For 10 point defects in crystals that contain lithium, the maximum atomic spin moment and gap between filled and empty levels were calculated with LDA, using SIESTA, and are listed below. The structures used here come from a prior relaxation with PBEsol.

```
crystal    crystal structure                                                                defect  max. spin moment of an atom (μB)  gap between filled and empty levels (eV)
LiF                rock salt                                          Li vacancy, cell of 53 atoms                             0.083                                     0.000
LiH                     R-3m  H vacancy, −2.4% biaxial strain in the (111) plane, cell of 53 atoms                             0.090                                     0.308
Li3N                  P6/mmm                            Li vacancy (6-fold site), cell of 31 atoms                             0.355                                     0.000
Li2S            antifluorite                                      H interstitial, cell of 49 atoms                             0.401                                     0.624
Li8TiO6               P6_3cm                                      F interstitial, cell of 31 atoms                             0.468                                     0.999
Li3TaO4                 C2/c                                             P-doped, cell of 32 atoms                             0.556                                     0.000
BaLiP                  P-62m                                             C-doped, cell of 27 atoms                             0.646                                     0.000
Li2TaNbO6                 R3                                          Nb vacancy, cell of 39 atoms                             0.927                                     0.000
LiNbO3                   R3c                                          Nb vacancy, cell of 39 atoms                             0.983                                     0.000
LiTaO3                   R3c                                            Rh-doped, cell of 40 atoms                             1.459                                     0.800
```

In this set, the maximum atomic spin moment does not follow the gap between filled and empty levels in any clear way.